## The maximum gap near the Fermi level, change in volume per atom and distance to the site's neighbours of point defects in crystals that contain carbon

The table below holds the maximum gap near the Fermi level, change in volume per atom and distance to the site's neighbours of 10 point defects in crystals that contain carbon, obtained from PBEsol calculations performed in Quantum ESPRESSO 7.5.

| crystal | crystal structure | defect | max. gap near the Fermi level (eV) | change in volume (%) | mean distance to neighbours (Å) |
|---|---|---|---|---|---|
| VAlC2 | P6_3mc | Si-doped, cell of 32 atoms | 0.458 | −1.243 | 1.889 |
| C | diamond | N-doped, cell of 54 atoms | 3.139 | 0.288 | 1.581 |
| Na2PdC2 | P-3m1 | Ag-doped, cell of 30 atoms | 0.634 | 0.320 | 2.000 |
| SiC | R3m | 6.67% Al | 1.808 | 1.088 | 1.984 |
| NiCO3 | R-3c | Zn-doped, cell of 40 atoms | 1.334 | 0.893 | 2.090 |
| LiCSN | P6_3mc | 12.5% O | 3.505 | −0.717 | 1.210 |
| SiSnC2 | P3m1 | Sb-doped, cell of 32 atoms | 0.480 | 2.404 | 2.168 |
| TiC | zinc blende | As-doped, cell of 32 atoms | 0.244 | 3.272 | 2.443 |
| TiSiC2 | P3m1 | As-doped, cell of 48 atoms | 0.963 | 2.896 | 2.344 |
| ZnCdC2O6 | R-3 | 12.5% Ga | 2.932 | 2.817 | 1.765 |

Among these crystals, the distance to the site's neighbours of As-doped TiC is largest, at 2.443 Å. That of LiCSN with 12.5% O is smallest, at 1.210 Å. In most cases, the distance to the site's neighbours is smaller where the maximum gap near the Fermi level is larger. Zn-doped NiCO3 departs from this trend: its maximum gap near the Fermi level of 1.334 eV exceeds the 0.458 eV of Si-doped VAlC2, yet its distance to the site's neighbours of 2.090 Å is larger than the 1.889 Å of Si-doped VAlC2. The 3 crystals that contain silicon have a mean distance to the site's neighbours of 2.165 Å, the others one of 1.854 Å.